## Results for crystals of four elements: effective electron mass and volume per atom

We calculated the effective electron mass and volume per atom of 8 crystals of four elements with optB88-vdW, running CP2K 2026.2, and the values are set out in the table below. Unlike the other columns, the mean atomic mass was not calculated but taken from the chemical formula. Whether every one of these crystals could be made was not settled by such calculations. Some were known only on paper.

```
crystal             electron mass (mₑ)  mean atomic mass (u)  volume per atom (Å³)
CaSnB2O6 (R-3)                    0.73                  27.6                11.292
Zr2PtSnS8 (C2/m)                  0.60                  62.7                22.077
KInBrCl (Amm2)                    0.37                  67.3                31.678
Cd3Br2Cl2F2 (Fmmm)                0.30                  67.3                29.248
Cd3Br3ClF2 (Fmm2)                 0.28                  72.3                30.019
Al3Ga2InP6 (P3m1)                 0.14                  43.4                21.807
AlInAsP (P3m1)                    0.06                  61.9                25.002
AlGa2As2P (I-4m2)                 0.06                  57.9                22.870
```

No clear relation between the effective electron mass and the volume per atom appeared in this table.